# Computed bulk modulus, mean nearest-neighbour distance and Young's modulus of crystals of space group P4/mmm

Calculations with MACE-MPA-0 in MACE 0.3.16 supplied the bulk modulus, mean nearest-neighbour distance and Young's modulus shown for the 6 crystals of space group P4/mmm in this table.

```json
[
  {"crystal": "TiIr2W", "bulk modulus (GPa)": 253.6, "mean nearest-neighbour distance (Å)": 2.7378, "Young's modulus (GPa)": 262.1},
  {"crystal": "Fe2NiCuPt4", "bulk modulus (GPa)": 214.6, "mean nearest-neighbour distance (Å)": 2.6637, "Young's modulus (GPa)": 221.0},
  {"crystal": "Sr2ZrSnO6", "bulk modulus (GPa)": 145.0, "mean nearest-neighbour distance (Å)": 2.2320, "Young's modulus (GPa)": 210.4},
  {"crystal": "Fe3Pd4Pt", "bulk modulus (GPa)": 181.2, "mean nearest-neighbour distance (Å)": 2.7195, "Young's modulus (GPa)": 196.0},
  {"crystal": "La2Al8Fe", "bulk modulus (GPa)": 73.6, "mean nearest-neighbour distance (Å)": 2.8167, "Young's modulus (GPa)": 139.8},
  {"crystal": "Zn2NiAu", "bulk modulus (GPa)": 128.2, "mean nearest-neighbour distance (Å)": 2.6845, "Young's modulus (GPa)": 121.5}
]
```

No crystal here exceeds La2Al8Fe in mean nearest-neighbour distance, and none falls below Sr2ZrSnO6, whose value of 2.2320 Å compares with 2.8167 Å for La2Al8Fe. Within this table there is no discernible connection between the mean nearest-neighbour distance and the bulk modulus.